Calculations with MS2, performed in VASP, provide the band gap and volume per atom of the 10 crystals that contain thallium gathered in the following table.

```
crystal   structure  band gap (eV)  volume per atom (Å³)
Mg2TlCd       F-43m           0.00                22.933
KTlBr2        P-3m1           3.58                36.660
Tl3AsSe3        R3m           0.63                28.750
TlPd3        I4/mmm           0.00                16.171
Mg2AlTl       F-43m           0.00                22.067
Y2Tl2S3O         Pm           1.49                24.336
Tl3I2Br       P-6m2           2.01                40.489
Tl2SnCl6      Fm-3m           3.04                27.787
Sc3TlB        Pm-3m           0.00                20.509
Tl4As3         R-3m           0.00                25.265
```

On the whole, the band gap is larger where the volume per atom is larger, although the trend is not strict. Among the departures from this tendency is Tl3AsSe3. Its volume per atom of 28.750 Å³ exceeds the 24.336 Å³ of Y2Tl2S3O, whereas its band gap (0.63 eV) is smaller than the 1.49 eV found for Y2Tl2S3O.